Computed density of states near the Fermi level and work function of films that contain ruthenium

Here is a table of 6 films that contain ruthenium with their density of states near the Fermi level and work function, all calculated with AM05 in SIESTA. For the structures themselves, a relaxation with PBEsol was done first, and these calculations start from it.

```
crystal       crystal structure                    film  DOS within 0.2 eV of the Fermi level (states/eV per atom)  work function (eV)
RuO2(110)                  Pa-3                   3.4 Å                                                        0.8                5.03
YRu2P2(100)              I4/mmm                  10.0 Å                                                        0.5                3.90
TiCuRuW(110)               P4mm                   6.6 Å                                                        1.0                4.52
CoRh2Ru(100)                  –  8 Å, Ru at the surface                                                        1.6                5.15
NiRuSi2(110)             P4/mmm                   6.2 Å                                                        0.5                4.64
CoRu(001)                     –  8 Å, Ru at the surface                                                        1.7                5.25
```

In most cases, a crystal whose work function is larger also has a density of states near the Fermi level that is higher. The trend does not hold everywhere. RuO2(110) has a larger work function than TiCuRuW(110) (5.03 eV vs. 4.52 eV), and still its density of states near the Fermi level (0.8 states/eV per atom) is lower than that of TiCuRuW(110) (1.0 states/eV per atom).